Table of formation energy and density of states near the Fermi level for crystals of two elements

Here the calculated formation energy and density of states near the Fermi level are shown for 8 crystals of two elements. The values come from r2SCAN calculations carried out in VASP. Unlike the other columns, the mean atomic mass needs no calculation, since it is fixed by the formula alone.

```
crystal     structure  formation energy (eV/atom)  mean atomic mass (u)  DOS within 0.2 eV of the Fermi level (states/eV per atom)
CoP              Pnma                       -0.52                    45                                                       0.50
Ru2P     antifluorite                       -0.36                    78                                                       1.22
PtMo            P-3m1                        0.09                   146                                                       1.00
Al2Pt          P4/mmm                       -0.66                    83                                                       0.39
Hg2Ge    antifluorite                        0.27                   158                                                       0.36
Zr2Sb          I4/mmm                       -0.75                   101                                                       0.65
HfW              R-3m                        0.47                   181                                                       1.27
Nb4Sn3         I4/mmm                       -0.14                   104                                                       0.61
```

At 0.47 eV/atom, the formation energy of HfW is the highest in this set, while Zr2Sb has the lowest formation energy, -0.75 eV/atom. As a general tendency, the formation energy and the mean atomic mass rise together: crystals whose formation energy is higher usually have a higher mean atomic mass. One exception is CoP compared with Zr2Sb: its formation energy is higher, -0.52 eV/atom against -0.75 eV/atom, but its mean atomic mass of 45 u is lower than the 101 u of Zr2Sb.